### Calculation record: Debye temperature, density and lattice parameter a of crystals with the fcc structure

Calculations with AM05 in Quantum ESPRESSO 7.5 gave the Debye temperature, density and lattice parameter a of 7 crystals with the fcc structure, which the table reports.

```
crystal	elastic Debye temperature (K)	density (g/cm³)	a (Å)
Ir	451.29	22.9	3.8229
Hf	224.86	13.7	4.4209
Pd	296.66	12.1	3.8767
Ni	532.89	9.5	3.4545
Cu	389.12	9.4	3.5528
Mn	616.11	8.9	3.4533
Al	487.40	2.8	4.0069
```

In the table, the Debye temperature of Mn (616.11 K) is the highest, and that of Hf (224.86 K) the lowest. Crystals with a higher Debye temperature tend to have a smaller lattice parameter a. The tendency does not hold for Al compared with Cu. Although the Debye temperature of Al is higher, at 487.40 K against 389.12 K, its lattice parameter a of 4.0069 Å is larger than the 3.5528 Å of Cu.